The following table holds results for 14 crystals of four elements, namely their minimum direct gaps. These were computed with PBE in FLEUR. The calculations start from structures that were relaxed earlier with PBEsol. The mean atomic mass follows from the formula of each crystal, so it is known before any calculation is run.

```
crystal,structure,mean atomic mass (u),minimum direct gap (eV)
La2HSe2I,Pmm2,93.9,0.558
LuGa2BiO6,P4/mmm,61.9,2.463
Zn2Al3GaO8,R-3m,29.2,3.652
HfTi2Pb3O9,Cmmm,69.3,2.145
Sr2MgWO6,I4/m,47.9,3.120
MgCd3Se2S2,Cmm2,72.9,1.306
AlGa2InO6,P-3m1,37.7,2.323
ZrTi2Pb3O9,Cmmm,63.5,2.127
Na2SnAs2S6,P-3,46.1,1.562
Rb2KGaF6,Fm-3m,39.4,6.127
Zn2Be2Te3S,Cm,70.5,1.343
Tl2SnAs2S6,P-3,79.1,1.197
MgHgTeSe,Pmm2,107.9,0.498
LuAl2BiO6,P4/mmm,53.4,2.905
```

The largest minimum direct gap in the table belongs to Rb2KGaF6 (6.127 eV), and the smallest to MgHgTeSe (0.498 eV). The mean atomic mass mostly runs against the minimum direct gap, so that a larger minimum direct gap tends to come with a lower mean atomic mass. One exception is LuGa2BiO6 compared with Na2SnAs2S6: its minimum direct gap is larger, 2.463 eV against 1.562 eV, but its mean atomic mass of 61.9 u is higher than the 46.1 u of Na2SnAs2S6. Another case that does not follow the tendency is Sr2MgWO6 compared with AlGa2InO6. With 3.120 eV, Sr2MgWO6 has the larger minimum direct gap of the two, against 2.323 eV for AlGa2InO6, but its mean atomic mass of 47.9 u is higher than the 37.7 u found for AlGa2InO6. Taken together, the 4 crystals in the table that contain gallium have a mean minimum direct gap of 3.641 eV. For the other crystals, the mean is 1.676 eV.